We report calculated distance to the site's neighbours, change in volume per atom and substitution energy for 8 palladium-doped crystals. Calculations used PBEsol in the unnamed code.

```
crystal  crystal structure                                                               defect  mean distance to neighbours (Å)  change in volume (%)  substitution energy (eV)
Y2O3                  Ia-3                                           Pd-doped, cell of 40 atoms                           2.1823                  -1.2                     9.187
NbN              NiAs type                                           Pd-doped, cell of 36 atoms                           2.3525                   0.5                     3.949
BaPtSi3               I4mm                                           Pd-doped, cell of 25 atoms                           2.4823                   0.1                     0.585
Ni3Si           Cu3Au type                                           Pd-doped, cell of 32 atoms                           2.5117                   1.6                     0.425
Pt3Rh               P4/mmm  Pd-doped, +2.4% biaxial strain in the (001) plane, cell of 32 atoms                           2.7616                  -0.1                     0.039
AlInIr6             P4/mmm                                           Pd-doped, cell of 32 atoms                           2.7911                   0.1                    -0.627
Nb                     bcc                                           Pd-doped, cell of 32 atoms                           2.8329                  -0.7                    -0.757
AlRu             CsCl type                                           Pd-doped, cell of 32 atoms                           2.6199                   0.2                    -1.041
```

The substitution energy ranges from -1.041 eV for Pd-doped AlRu to 9.187 eV for Pd-doped Y2O3. A larger distance to the site's neighbours is mostly accompanied by a lower substitution energy. Compared with Pd-doped AlRu, Pd-doped AlInIr6 has a larger distance to the site's neighbours (2.7911 Å against 2.6199 Å), while its substitution energy is higher (-0.627 eV against -1.041 eV).